### A table of crystals that contain tin with their densities of states near the Fermi level

Calculations with rev-vdW-DF2 in CP2K supply the densities of states near the Fermi level of 13 crystals that contain tin, and these values make up the table below. Before these calculations, the structures were relaxed with a different method, r2SCAN. It should be kept in mind that the mean atomic mass follows from the formula alone and is not a computed result.

```json
[
  {"crystal": "InAu6Sn", "structure": "Fm-3m", "mean atomic mass (u)": 177, "DOS within 0.2 eV of the Fermi level (states/eV per atom)": 0.335},
  {"crystal": "Au3PdSn", "structure": "P3m1", "mean atomic mass (u)": 163, "DOS within 0.2 eV of the Fermi level (states/eV per atom)": 0.420},
  {"crystal": "ZnAu2SnTe4", "structure": "I-42m", "mean atomic mass (u)": 136, "DOS within 0.2 eV of the Fermi level (states/eV per atom)": 0.198},
  {"crystal": "W2GeSn3", "structure": "Cm", "mean atomic mass (u)": 133, "DOS within 0.2 eV of the Fermi level (states/eV per atom)": 0.300},
  {"crystal": "PdSn", "structure": "Pnma", "mean atomic mass (u)": 113, "DOS within 0.2 eV of the Fermi level (states/eV per atom)": 0.240},
  {"crystal": "InAg6Sn", "structure": "Fm-3m", "mean atomic mass (u)": 110, "DOS within 0.2 eV of the Fermi level (states/eV per atom)": 0.301},
  {"crystal": "InPd6Sn", "structure": "Fm-3m", "mean atomic mass (u)": 109, "DOS within 0.2 eV of the Fermi level (states/eV per atom)": 0.644},
  {"crystal": "Nb4Sn3", "structure": "I4/mmm", "mean atomic mass (u)": 104, "DOS within 0.2 eV of the Fermi level (states/eV per atom)": 0.660},
  {"crystal": "Zr2SnC", "structure": "P6_3/mmc", "mean atomic mass (u)": 78, "DOS within 0.2 eV of the Fermi level (states/eV per atom)": 0.397},
  {"crystal": "InCu6Sn", "structure": "Fm-3m", "mean atomic mass (u)": 77, "DOS within 0.2 eV of the Fermi level (states/eV per atom)": 0.284},
  {"crystal": "Ni3Cu3Sn2", "structure": "Pm", "mean atomic mass (u)": 76, "DOS within 0.2 eV of the Fermi level (states/eV per atom)": 0.494},
  {"crystal": "Si3Ge2SnC2", "structure": "Pmm2", "mean atomic mass (u)": 47, "DOS within 0.2 eV of the Fermi level (states/eV per atom)": 0.213},
  {"crystal": "Si3Ge2SnC2", "structure": "Cmm2", "mean atomic mass (u)": 47, "DOS within 0.2 eV of the Fermi level (states/eV per atom)": 0.206}
]
```

The highest density of states near the Fermi level in the table belongs to Nb4Sn3 (0.660 states/eV per atom), the lowest to ZnAu2SnTe4 (0.198 states/eV per atom). In this table, the density of states near the Fermi level and the mean atomic mass show no clear relation to each other.